Distance to the site's neighbours and change in volume per atom of point defects in crystals that contain boron

This table lists the distance to the site's neighbours and change in volume per atom of 9 point defects in crystals that contain boron, calculated with PET-MAD-S 1.6 in UPET 0.3.1.

| crystal | crystal structure | defect | mean distance to neighbours (Å) | change in volume (%) |
|---|---|---|---|---|
| WB3 | R-3m | Al-doped, cell of 32 atoms | 1.979 | 3.140 |
| GaB2P3 | P3m1 | Se-doped, cell of 24 atoms | 2.087 | 1.168 |
| SrB6 | Pm-3m | Ba-doped, cell of 56 atoms | 3.103 | 0.780 |
| Mo4BP2C | P-3m1 | As-doped, cell of 32 atoms | 2.600 | 0.730 |
| AlGa2BAs4 | P3m1 | Cd-doped, cell of 72 atoms | 2.533 | 0.584 |
| B2PN | P3m1 | Si-doped, cell of 36 atoms | 1.928 | -0.163 |
| LaRu3B2 | P6/mmm | 16.7% Y | 3.150 | -0.635 |
| TaZnB4 | Pmmm | 12.5% C | 1.687 | -0.681 |
| GaBAsP | R3m | Si-doped, cell of 28 atoms | 2.219 | -0.986 |

No systematic connection between the change in volume per atom and the distance to the site's neighbours is apparent in these data. The distance to the site's neighbours ranges from 1.687 Å for TaZnB4 with 12.5% C to 3.150 Å for LaRu3B2 with 16.7% Y.